The table below holds 18 crystals that contain nitrogen. Its columns give the density of states near the Fermi level and mean nearest-neighbour distance. The values come from calculations with PBE in VASP 6.6.1. Note the difference in origin: the mean atomic mass is set by the formula, while the other values are calculated.

```
crystal            DOS within 0.2 eV of the Fermi level (states/eV per atom)  mean atomic mass (u)  mean nearest-neighbour distance (Å)
ZrTiN2 (C2/m)                                                           0.42                  41.8                                2.173
NbVCN (R3m)                                                             0.44                  42.5                                2.118
TiCrN (Cmmm)                                                            0.91                  38.0                                1.973
Ti3NbN4 (Pm-3m)                                                         0.45                  36.6                                2.150
Al2Ga2AsN3 (P3m1)                                                       0.14                  38.8                                1.993
Ti2CrN3 (Immm)                                                          0.37                  31.6                                2.080
ZrWN2 (R-3m)                                                            0.47                  75.8                                2.216
Ga5As4N (R3m)                                                           0.08                  66.2                                2.331
Zr3NbN4 (Pm-3m)                                                         0.42                  52.8                                2.276
TiNb2MoN4 (P3m1)                                                        0.39                  48.2                                2.185
ScHf4N5 (I4/m)                                                          0.27                  82.9                                2.258
HfTaNbN3 (P3m1)                                                         0.41                  82.4                                2.216
RuWN (P4/nmm)                                                           0.72                  99.6                                2.313
KAgPbN2 (P-4m2)                                                         1.04                  76.4                                2.506
HfMoCN (R3m)                                                            0.40                  75.1                                2.200
HfTiMoN3 (Imm2)                                                         0.40                  60.7                                2.155
In3Sb2N (I-4m2)                                                         0.33                 100.3                                2.576
Ti2NbMoN4 (P3m1)                                                        0.65                  42.6                                2.152
```

KAgPbN2 has the highest density of states near the Fermi level here, 1.04 states/eV per atom. Ga5As4N has the lowest, 0.08 states/eV per atom. The mean nearest-neighbour distance does not follow the density of states near the Fermi level in any clear way. Neither rises nor falls with the other.